For 7 crystals that contain tantalum, the volume per atom and density were calculated with PBE in VASP. The values are collected in the following table.

| crystal | volume per atom (Å³) | density (g/cm³) |
|---|---|---|
| TaH5 (P-62m) | 5.71 | 9.0 |
| TaC3 (Cmmm) | 9.22 | 9.8 |
| Ta2H3 (P4/mbm) | 9.42 | 12.9 |
| TaH4 (C2/m) | 13.16 | 4.7 |
| Ta3Ga (P6_3/mmc) | 17.58 | 14.5 |
| CaTa3 (Cu3Au type) | 20.61 | 11.7 |
| Sc2Ta (P-3m1) | 21.83 | 6.9 |

Knowing the volume per atom of a crystal in this table gives no clear indication of its density. A crystal's density follows from two quantities: the mean atomic mass and the volume per atom. Dividing the first, in u, by the second, in Å³, and multiplying by 1.6605 yields g/cm³.